Listed below are the calculated volume per atom, density, density of states near the Fermi level and basal-plane Drude plasma energy of 12 crystals of two elements. All values come from PBE calculations carried out in VASP.

| crystal | volume per atom (Å³) | density (g/cm³) | DOS within 0.2 eV of the Fermi level (states/eV per atom) | basal-plane Drude plasma energy (eV) |
|---|---|---|---|---|
| NbN (wurtzite) | 13.2 | 6.718 | 0.300 | 2.46 |
| VAs (NiAs type) | 15.3 | 6.847 | 0.729 | 2.58 |
| Al3Os2 (I4/mmm) | 14.0 | 10.979 | 0.400 | 4.95 |
| CoAs (NiAs type) | 13.8 | 8.067 | 0.670 | 5.80 |
| LuB2 (P6/mmm) | 11.2 | 9.708 | 0.289 | 5.82 |
| Al3Pd2 (P-3m1) | 16.3 | 6.002 | 0.239 | 6.15 |
| BeNi (CsCl type) | 8.9 | 6.312 | 0.498 | 6.38 |
| TaW2 (P-3m1) | 16.7 | 18.155 | 0.450 | 7.10 |
| W2Mo (P-3m1) | 16.1 | 15.985 | 0.509 | 7.69 |
| LiPt (WC type) | 13.9 | 12.050 | 0.314 | 7.96 |
| ZrN (rock salt) | 12.1 | 7.202 | 0.337 | 8.67 |
| Al2Cu (I4/mcm) | 14.9 | 4.357 | 0.348 | 8.69 |

Knowing the basal-plane Drude plasma energy of a crystal in this table gives no clear indication of its density of states near the Fermi level. Among these crystals, the basal-plane Drude plasma energy of Al2Cu is the highest, at 8.69 eV. That of NbN is the lowest, at 2.46 eV.